### Crystals of four elements: calculated effective electron mass, band gap and formation energy

Calculated values of the effective electron mass, band gap and formation energy for 11 crystals of four elements are summarized below. The calculations used PBEsol as implemented in VASP. The column for the mean atomic mass is derived from the formula rather than from the calculations.

| crystal | electron mass (mₑ) | band gap (eV) | formation energy (eV/atom) | mean atomic mass (u) |
|---|---|---|---|---|
| MgZnSi2N4 (Pc) | 0.346 | 3.5 | -1.13 | 25 |
| MgAgPO4 (Cmcm) | 0.395 | 1.8 | -2.06 | 32 |
| ScInCu2O4 (P2/m) | 0.662 | 1.4 | -1.79 | 44 |
| Ba3Zr2TiO9 (P4/mmm) | 0.692 | 1.8 | -3.36 | 52 |
| K2Na3CuSb2 (R3m) | 0.156 | 0.7 | -0.34 | 57 |
| LiY3Se2S3 (P-62m) | 0.547 | 2.1 | -1.47 | 59 |
| AlGa4As3P2 (R3m) | 0.085 | 0.9 | -0.36 | 59 |
| Cs2Ge2Br3Cl3 (Cm) | 0.139 | 0.7 | -1.33 | 76 |
| Rb2TlBiCl6 (Fm-3m) | 0.269 | 1.7 | -1.40 | 80 |
| ZrSnPb2Se6 (Cm) | 0.514 | 0.6 | -0.55 | 110 |
| Zn2GaIn3Te8 (C2) | 0.097 | 0.9 | -0.32 | 112 |

The effective electron mass and the formation energy broadly move in opposite directions: a larger effective electron mass usually goes with a lower formation energy. Compared with Rb2TlBiCl6, ZrSnPb2Se6 has a larger effective electron mass (0.514 mₑ versus 0.269 mₑ) but a formation energy that is higher (-0.55 eV/atom versus -1.40 eV/atom), contrary to the general tendency. LiY3Se2S3 and MgAgPO4 also depart from the trend. Although LiY3Se2S3 has the larger effective electron mass of the two, 0.547 mₑ compared with 0.395 mₑ, its formation energy is higher, -1.47 eV/atom against -2.06 eV/atom. Taking only the 3 crystals that contain oxygen, the mean effective electron mass comes to 0.583 mₑ. Over all other entries it is 0.269 mₑ.

The calculations say nothing about whether all of these crystals can be made, and several of them exist so far only on paper.